For 11 crystals of space group C2/m, the effective electron mass and formation energy were calculated with PBE, using VASP. The results are gathered in the table below. The mean atomic mass follows from the formula alone, so it is not among the calculated results.

| crystal | mean atomic mass (u) | electron mass (mₑ) | formation energy (eV/atom) |
|---|---|---|---|
| HgPtSe2 | 138.40 | 0.2 | −0.26 |
| Lu4HfSe4O4 | 96.79 | 0.3 | −2.72 |
| NaAg4Cl5 | 63.17 | 0.3 | −0.72 |
| TaSbO5 | 54.67 | 0.4 | −2.05 |
| Na3Ag2Cl5 | 46.20 | 0.4 | −1.28 |
| Sr4AlSbO8 | 44.80 | 0.5 | −2.60 |
| Ge3SnO8 | 38.72 | 0.2 | −1.59 |
| Zr2TiSiO8 | 32.20 | 1.1 | −3.01 |
| Sc4GeO8 | 29.27 | 0.8 | −3.02 |
| Na2Al3AgO6 | 27.57 | 0.4 | −2.28 |
| Mg4SiSnO8 | 26.57 | 0.3 | −2.46 |

The formation energy of HgPtSe2, −0.26 eV/atom, is the highest in the table, while that of Sc4GeO8, −3.02 eV/atom, is the lowest. If we compare the formation energy with the effective electron mass, we see a general tendency for a higher formation energy to come with a smaller effective electron mass. An exception is TaSbO5. Its formation energy (−2.05 eV/atom) is higher than that of Lu4HfSe4O4 (−2.72 eV/atom), while its effective electron mass (0.4 mₑ) is larger than that of Lu4HfSe4O4 (0.3 mₑ). A further exception is Na3Ag2Cl5 compared with Mg4SiSnO8: its formation energy is higher (−1.28 eV/atom against −2.46 eV/atom), yet its effective electron mass is larger (0.4 mₑ against 0.3 mₑ). Among the crystals, 8 contain oxygen. Their mean formation energy is −2.47 eV/atom, against −0.75 eV/atom for the other crystals.